Computed mean nearest-neighbour distance and surface energy of films that contain tin

This log entry collects the mean nearest-neighbour distance and surface energy of 12 films that contain tin, calculated at the PET-OMat-S level in UPET 0.3.1.

| crystal | crystal structure | film | mean nearest-neighbour distance (Å) | surface energy (J/m²) |
|---|---|---|---|---|
| Mg2Sn(111) | antifluorite | 15.7 Å | 2.91 | 0.430 |
| Sn4PbSe5(100) | I4/mmm | 6.3 Å | 2.88 | 0.454 |
| Ge2SnTe3(010) | Cm | 4.3 Å | 2.87 | 0.171 |
| NiAg2Sn(100) | Pmn2_1 | 6.8 Å | 2.76 | 0.697 |
| RhSn(001) | P2_13 | 5.1 Å | 2.67 | 0.918 |
| Cu2SnTe3(010) | Imm2 | 6.4 Å | 2.58 | 0.270 |
| CoSn(10-10) | P6/mmm | 10.5 Å | 2.57 | 1.303 |
| GeSnSeS(11-20) | R3m | 4.0 Å | 2.56 | 0.126 |
| Ni3Ag2Sn2(001) | C2/m | 15.2 Å | 2.55 | 1.010 |
| Rb2SnO2(100) | P2_12_12_1 | 11.8 Å | 2.38 | 0.069 |
| Si3Ge2SnC2(11-20) | P3m1 | 5.5 Å | 2.02 | 0.844 |
| GeSnO4(010) | Cmmm | 6.6 Å | 1.95 | 0.818 |

Across these crystals, surface energy and mean nearest-neighbour distance do not follow each other in any evident way. Of all entries, Mg2Sn(111) comes out with the largest mean nearest-neighbour distance (2.91 Å) and GeSnO4(010) with the smallest mean nearest-neighbour distance (1.95 Å).